For 8 crystals that contain osmium, the transverse speed of sound, Poisson's ratio, longitudinal speed of sound and volume per atom were calculated with PET-OMat-S using UPET and are given below.

| crystal | structure | transverse speed of sound (km/s) | Poisson's ratio | longitudinal speed of sound (km/s) | volume per atom (Å³) |
|---|---|---|---|---|---|
| In12FeOs3 | Amm2 | 2.32 | 0.2631 | 4.1 | 22.82 |
| LaOs3Sn2 | P6/mmm | 2.05 | 0.3461 | 4.2 | 20.36 |
| FeOs2Sn | Heusler | 2.26 | 0.3446 | 4.6 | 15.32 |
| ZrMnOsW | I-4m2 | 2.18 | 0.3600 | 4.7 | 15.64 |
| Al3GaOs2 | C2 | 3.12 | 0.2681 | 5.5 | 14.27 |
| Ti8Mn4BeOs3 | Pm-3m | 2.92 | 0.3164 | 5.6 | 13.89 |
| Ti8Mn4Be3Os | Pm-3m | 3.19 | 0.3160 | 6.2 | 13.33 |
| CrOsW2O12 | Imm2 | 4.05 | 0.2253 | 6.8 | 13.95 |

The highest Poisson's ratio in the table is found for ZrMnOsW (0.3600), the lowest for CrOsW2O12 (0.2253). A higher transverse speed of sound is in general accompanied by a lower Poisson's ratio.

The tendency is not followed by Ti8Mn4Be3Os and In12FeOs3. Although the transverse speed of sound of Ti8Mn4Be3Os is higher (3.19 km/s against 2.32 km/s), its Poisson's ratio is higher than that of In12FeOs3 (0.3160 against 0.2631). A mean Poisson's ratio of 0.3308 is found for the 3 crystals that contain manganese. The others average 0.2894.